Results for crystals of four elements: maximum zone-centre phonon frequency without LO shift, density and Young's modulus

The following table holds calculated maximum zone-centre phonon frequency without LO shift, density and Young's modulus for 8 crystals of four elements. The calculations used PBEsol and were run in VASP. The mean atomic mass requires no calculation of the crystal. It follows from the formula alone.

```
crystal,"max. phonon at Γ, no LO shift (cm⁻¹)",density (g/cm³),mean atomic mass (u),Young's modulus (GPa)
Mg6WSO12 (R-3),854.1,4.533,27.69,202.07
AlGa2As2N (I-4m2),455.9,4.966,55.05,118.41
Be3CdTe3Se (Pmm2),514.6,5.330,75.15,80.15
LaScAl2O6 (Fm-3m),845.0,5.476,33.38,345.56
Sr2TiNbO6 (P4/mmm),748.0,5.502,41.20,266.92
AlBBiAs (R3m),599.5,6.120,80.42,114.36
LiLaCdAs2 (Pmmm),371.6,6.411,81.62,91.52
Ba2NbAlO6 (Fm-3m),760.2,6.525,49.05,260.90
```

With 345.56 GPa, LaScAl2O6 has the highest Young's modulus of all, while the Young's modulus of Be3CdTe3Se, 80.15 GPa, is the lowest in the table. The mean atomic mass and the Young's modulus mostly move in opposite directions: crystals with a higher mean atomic mass usually show a lower Young's modulus.

The tendency does not hold for Sr2TiNbO6 and Mg6WSO12. Although Sr2TiNbO6 has a higher mean atomic mass (41.20 u, compared with 27.69 u), its Young's modulus is higher: 266.92 GPa against 202.07 GPa. The mean Young's modulus is 268.86 GPa for the 4 crystals that contain oxygen and 101.11 GPa for the others.